### Calculated values of minimum optical phonon frequency, shear modulus, maximum zone-centre phonon frequency without LO shift and volume per atom for crystals of three elements

All values in the table below are results of calculations with SevenNet-l3i5 in SevenNet. They give the minimum optical phonon frequency, shear modulus, maximum zone-centre phonon frequency without LO shift and volume per atom of 18 crystals of three elements.

```
crystal   structure  min. optical phonon at Γ (cm⁻¹)  shear modulus (GPa)  max. phonon at Γ, no LO shift (cm⁻¹)  volume per atom (Å³)
Zr4GeO10       R-3m                           -183.4                   77                                   599                10.999
CrMoC2         R-3m                           -157.5                   94                                   648                 9.569
Co2Rh3Ru       C2/m                            -29.6                   65                                   238                13.182
MnCd4S5        P3m1                             15.8                   14                                   296                25.414
Ga2Cu9Au       P3m1                             20.1                   29                                   268                13.187
Fe6Co5Pd       Pmmm                             36.7                   56                                   323                11.784
Mg14AgSb      P-6m2                             41.0                    9                                   220                22.382
Bi2TeC           Cm                             55.9                   23                                   400                24.959
Ta3NbIr4     I4/mmm                             56.5                   61                                   169                16.178
Ni2NCl         P4_2                             59.2                   25                                   841                14.138
ZnNiB        Pmn2_1                             95.2                   51                                   562                10.904
HfVN2        P4/mmm                            108.4                   84                                   406                10.544
YScAl4         Pmma                            109.2                   38                                   373                19.321
ZrTi2C         Cmmm                            110.1                   28                                   678                15.898
NbWMo2         P2/m                            110.9                   55                                   219                16.503
VAl2Ge       P4/mmm                            113.3                   22                                   305                14.996
Fe3CoB4          Pm                            163.9                   96                                   628                 7.965
MnCoB2       Pmn2_1                            173.4                  104                                   647                 8.049
```

With respect to the shear modulus, the extremes are MnCoB2 at 104 GPa and Mg14AgSb at 9 GPa. The shear modulus and the volume per atom tend to move in opposite directions across the table. Of Ta3NbIr4 and Ga2Cu9Au, it is Ta3NbIr4 that has the higher shear modulus (61 GPa, against 29 GPa for Ga2Cu9Au). Its volume per atom, however, is larger: 16.178 Å³ against 13.187 Å³. The mean shear modulus is 84 GPa over the 3 crystals that contain boron and 45 GPa over the remaining ones.

Negative values among the phonon frequencies in the table stand for imaginary frequencies, and these mark the structure as unstable in its present form.